Crystals that contain niobium compared by Grüneisen parameter, linear thermal expansion coefficient at 300 K, heat capacity at 300 K and mean nearest-neighbour distance

Computed with PBEsol (VASP 6.6.1): Grüneisen parameter, linear thermal expansion coefficient at 300 K, heat capacity at 300 K and mean nearest-neighbour distance for 6 crystals that contain niobium.

| crystal | structure | Grüneisen parameter at 300 K | linear thermal expansion at 300 K (×10⁻⁶/K) | isobaric heat capacity at 300 K (J/(K·mol of atoms)) | mean nearest-neighbour distance (Å) |
|---|---|---|---|---|---|
| Nb3V | Fm-3m | 1.68 | 7.73 | 25 | 2.772 |
| NbPd2 | Immm | 2.20 | 8.69 | 25 | 2.776 |
| Nb3Mo | Fm-3m | 1.72 | 6.62 | 24 | 2.795 |
| NbCo2Ir | P4/mmm | 2.02 | 7.30 | 24 | 2.609 |
| NbN | NiAs type | 1.65 | 4.73 | 19 | 2.193 |
| NbMo2B6 | R-3m | 1.86 | 6.37 | 17 | 1.948 |

Nb3Mo has the largest mean nearest-neighbour distance (2.795 Å), NbMo2B6 the smallest (1.948 Å). Where the mean nearest-neighbour distance is larger, the heat capacity at 300 K is mostly higher as well. One exception is Nb3Mo. Its mean nearest-neighbour distance is larger than that of Nb3V (2.795 Å vs 2.772 Å), but its heat capacity at 300 K is lower (24 J/(K·mol of atoms) vs 25 J/(K·mol of atoms)).